For 8 crystals with the wurtzite structure I calculated lattice parameter c, density and volume per atom with PET-MAD-S 1.6+D3(BJ). The runs were done in UPET, and the results are in the table.

<table>
<tr><th>crystal</th><th>c (Å)</th><th>density (g/cm³)</th><th>volume per atom (Å³)</th></tr>
<tr><td>AlN</td><td>4.964</td><td>3.3</td><td>10.3</td></tr>
<tr><td>AlP</td><td>6.327</td><td>2.4</td><td>20.3</td></tr>
<tr><td>AlSb</td><td>7.130</td><td>4.2</td><td>29.1</td></tr>
<tr><td>AlAs</td><td>6.565</td><td>3.7</td><td>22.6</td></tr>
<tr><td>MgTe</td><td>7.424</td><td>3.8</td><td>33.2</td></tr>
<tr><td>HgSe</td><td>7.165</td><td>7.9</td><td>29.3</td></tr>
<tr><td>AuCl</td><td>8.432</td><td>9.0</td><td>21.5</td></tr>
<tr><td>MgS</td><td>6.430</td><td>2.1</td><td>22.4</td></tr>
</table>

- The density of AuCl is the highest in the set (9.0 g/cm³), and that of MgS is the lowest (2.1 g/cm³).
- Sorting by lattice parameter c roughly sorts by density as well, with a larger lattice parameter c usually meaning a higher density.
- Compare MgS with AlN: lattice parameter c 6.430 Å against 4.964 Å, so MgS has the larger lattice parameter c. Its density, 2.1 g/cm³, is still lower than the 3.3 g/cm³ of AlN.
- AlSb and HgSe have nearly the same lattice parameter c (7.130 Å and 7.165 Å) but clearly different density (4.2 g/cm³ and 7.9 g/cm³).